Properties of crystals of space group R-3m: Fermi velocity, net spin moment per atom, degree of spin polarisation near the Fermi level and volume per atom

Listed here are 9 crystals of space group R-3m with their Fermi velocity, net spin moment per atom, degree of spin polarisation near the Fermi level and volume per atom. The values were calculated with AM05, using VASP.

\begin{tabular}{lrrrr}
\hline
crystal & mean Fermi velocity (×10⁵ m/s) & net moment per atom (μB) & degree of spin polarisation (\%) & volume per atom (Å³) \\
\hline
FeCoNi2 & 3.02 & 1.344 & 64.3 & 10.5 \\
CoNiSe2 & 1.96 & 0.125 & 57.0 & 17.0 \\
NiPt & 3.28 & 0.476 & 62.8 & 12.9 \\
CoCu3 & 4.18 & 0.358 & 52.2 & 11.1 \\
FeRu & 3.76 & 0.728 & 3.8 & 11.9 \\
CoNiS2 & 2.12 & 0.164 & 39.2 & 14.6 \\
NiAu & 2.88 & 0.205 & 67.0 & 13.9 \\
CoIr & 3.99 & 0.715 & 5.2 & 12.3 \\
CoPd & 3.53 & 1.059 & 74.3 & 12.7 \\
\hline
\end{tabular}

The volume per atom is largest for CoNiSe2 and smallest for FeCoNi2, the two values being 17.0 Å³ and 10.5 Å³. The volume per atom and the net spin moment per atom broadly move in opposite directions: where the former is larger, the latter is usually smaller. Compared with CoCu3, CoPd has the larger volume per atom (12.7 Å³ against 11.1 Å³) and yet the larger net spin moment per atom (1.059 μB against 0.358 μB). NiPt and CoPd have almost the same volume per atom (12.9 Å³ and 12.7 Å³), but their net spin moments per atom differ clearly: 0.476 μB against 1.059 μB.